# Calculated Poisson's ratio, Debye temperature and Young's modulus of crystals that contain calcium

For 13 crystals that contain calcium we calculated the Poisson's ratio, Debye temperature and Young's modulus with MACE-MPA-0 in MACE. The values are set out in the following table.

```
crystal     structure  Poisson's ratio  elastic Debye temperature (K)  Young's modulus (GPa)
Ca2SiGeO6       Fm-3m            0.193                          835.5                 329.01
Ca2RuH6         Fm-3m            0.202                          523.0                  95.88
CaCdO2         P4/mmm            0.273                          439.4                 142.85
Ca2CrMoO8       I-4m2            0.342                          369.2                  65.45
KCa4AsO3        P-6m2            0.321                          293.4                  42.06
Ca2MgS3            Cc            0.387                          254.1                  28.78
CaPt3PbO8         R3m            0.376                          254.1                  79.58
CaMg5Se6           Cm            0.355                          241.2                  40.50
CaPbSe2          R-3m            0.255                          227.2                  65.22
K2Ca2AsP         P4mm            0.311                          220.7                  26.56
CaLu2S4        spinel            0.387                          200.0                  40.79
CaLi4Se2I2     P4/mmm            0.291                          192.9                  25.53
CaCdAsI          Pmm2            0.408                          110.5                  13.16
```

A higher Debye temperature tends to go with a higher Young's modulus, although not in every case. Compare Ca2MgS3 with CaPbSe2: Debye temperature 254.1 K against 227.2 K, Young's modulus 28.78 GPa against 65.22 GPa. Here the higher Debye temperature comes with a lower Young's modulus, contrary to the tendency. For the 5 entries that contain oxygen, the mean Young's modulus is 131.79 GPa. The remaining entries have a mean of 42.05 GPa.